### Films that contain silicon: ionisation energy, minimum direct gap and electron affinity

For 8 films that contain silicon, the table gives ionisation energy, minimum direct gap and electron affinity. Everything in it was computed with PBEsol+D3(BJ) in GPAW. Before these calculations, the structures had been relaxed with PBEsol, which is another method.

| crystal | crystal structure | film | ionisation energy (eV) | minimum direct gap (eV) | electron affinity (eV) |
|---|---|---|---|---|---|
| ZnSiO3(100) | C2/m | 5.9 Å | 6.9 | 2.7 | 4.31 |
| SnSiO4(100) | Pmn2_1 | 7.4 Å | 6.5 | 0.6 | 5.90 |
| SiO2(010) | Cc | 13.1 Å | 6.2 | 1.7 | 4.46 |
| Si3N4(0001) | P6_3/m | 7.3 Å | 5.8 | 1.9 | 3.88 |
| MgSiAs2(110) | I-42d | 10.5 Å | 5.2 | 0.9 | 4.28 |
| ZnSiN2(11-20) | P3m1 | 9.1 Å | 5.2 | 1.1 | 4.09 |
| Si3SnC4(11-20) | P3m1 | 8.0 Å | 5.0 | 0.4 | 4.73 |
| Si2GeC(010) | Cm | 6.8 Å | 5.0 | 0.4 | 4.69 |

Crystals with a larger minimum direct gap mostly have a higher ionisation energy as well, though not in every case. Si3N4(0001) and SnSiO4(100) go against it. The minimum direct gap of Si3N4(0001) is larger than that of SnSiO4(100) (1.9 eV and 0.6 eV), but the ionisation energy of Si3N4(0001) is lower: 5.8 eV compared with 6.5 eV. Taking the 3 crystals that contain oxygen as one group, their mean minimum direct gap is 1.7 eV, while the other crystals average 0.9 eV.